The following table contains calculated electron affinity and band gap for 11 films that contain silicon. The calculations were done with PBEsol in GPAW.

```
crystal          crystal structure              film  electron affinity (eV)  band gap (eV)
MgSiN2(100)                 Pna2_1            10.6 Å                     2.6           2.25
SiGe2(100)                    Imma   5.9 Å, H-capped                     3.2           1.41
SrCu2SiS4(100)               I-42m            15.3 Å                     3.4           1.41
Si2Ge3Sn(11-20)               P3m1   6.1 Å, H-capped                     3.3           1.40
SiGe(100)                     Ama2   7.8 Å, H-capped                     3.5           1.07
Cd2SiSnP4(100)                 I-4             5.8 Å                     3.9           0.98
SiSn(100)                     Pmm2  10.5 Å, H-capped                     3.6           0.91
Si2Ge3C(010)                    Cm             3.6 Å                     4.2           0.73
TiSiO4(010)                   Cmmm             9.4 Å                     6.8           0.58
SiGe2C(11-20)                 P3m1             7.0 Å                     4.3           0.24
Si3GeC2(100)                  Imm2             8.0 Å                     5.0           0.20
```

Looking at the band gaps and electron affinities together, a larger band gap is mostly accompanied by a smaller electron affinity. For SrCu2SiS4(100) and Si2Ge3Sn(11-20), the trend is reversed: SrCu2SiS4(100) has the larger band gap of the two (1.41 eV and 1.40 eV), but the electron affinity of SrCu2SiS4(100) (3.4 eV) is larger than that of Si2Ge3Sn(11-20) (3.3 eV). The smallest electron affinity in this set is that of MgSiN2(100) (2.6 eV), and the largest is that of TiSiO4(010) (6.8 eV).